**Results for crystals of the NiAs type: Fermi velocity, lattice parameter c and density**

Here we collect 8 crystals of the NiAs type and their Fermi velocity, lattice parameter c and density. Every value was calculated with rev-vdW-DF2, using CP2K 2026.2.

| crystal | mean Fermi velocity (×10⁵ m/s) | c (Å) | density (g/cm³) |
|---|---|---|---|
| HfP | 4.4 | 6.39 | 9.53 |
| GaSe | 8.0 | 6.79 | 5.72 |
| PtSn | 9.4 | 5.52 | 12.22 |
| IrPb | 3.8 | 5.57 | 14.92 |
| PdPb | 8.0 | 5.61 | 11.16 |
| AlRh | 4.9 | 7.85 | 7.59 |
| AlRu | 4.4 | 7.93 | 7.56 |
| PtBi | 8.7 | 5.56 | 13.97 |

On the whole, the density and the lattice parameter c move in opposite directions: a higher density tends to come with a smaller lattice parameter c. The trend breaks for IrPb and PtSn. IrPb has a density of 14.92 g/cm³ and PtSn one of 12.22 g/cm³, yet the lattice parameter c is 5.57 Å for IrPb and 5.52 Å for PtSn, so larger for IrPb. The largest lattice parameter c in the table belongs to AlRu (7.93 Å), the smallest lattice parameter c to PtSn (5.52 Å).